## Crystals that contain hafnium: minimum direct gaps

Below are minimum direct gaps for 10 crystals that contain hafnium. The values come from HSEsol calculations run in the unnamed plane-wave code. Before these calculations, all structures had been relaxed with PBEsol. Mean atomic mass is a property of the formula, not a result of these runs.

```
crystal           mean atomic mass (u)  minimum direct gap (eV)
SrSc2HfO6 (Imm2)                 45.20                     5.54
HfGeO4 (C2/m)                    52.52                     5.51
HfTiO4 (I4_1/a)                  48.39                     5.06
ZrHfGe2O8 (C222)                 45.25                     4.71
HfTiO4 (C2/m)                    48.39                     4.56
ZrHf2SnO8 (Pmm2)                 57.91                     4.07
ZrHf2Pb3O9 (Cm)                  80.92                     4.04
HfWO5 (I4mm)                     63.19                     2.89
ZrHf2GeO8 (Pmm2)                 54.07                     2.43
HfSiC2 (P6_3mc)                  57.65                     1.68
```

Of all entries, SrSc2HfO6 shows the largest minimum direct gap (5.54 eV) and HfSiC2 the smallest (1.68 eV). Mostly, the mean atomic mass is lower in crystals whose minimum direct gap is larger. ZrHf2Pb3O9 and HfSiC2 go against this. ZrHf2Pb3O9 has the larger minimum direct gap (4.04 eV against 1.68 eV), yet its mean atomic mass is higher: 80.92 u against 57.65 u. Likewise, HfGeO4 does not follow the rule when set against ZrHfGe2O8. Its minimum direct gap is larger (5.51 eV against 4.71 eV), but its mean atomic mass is higher (52.52 u against 45.25 u). The minimum direct gap of ZrHf2SnO8 (4.07 eV) hardly differs from that of ZrHf2Pb3O9 (4.04 eV). Their mean atomic mass, at 57.91 u and 80.92 u, differs a good deal.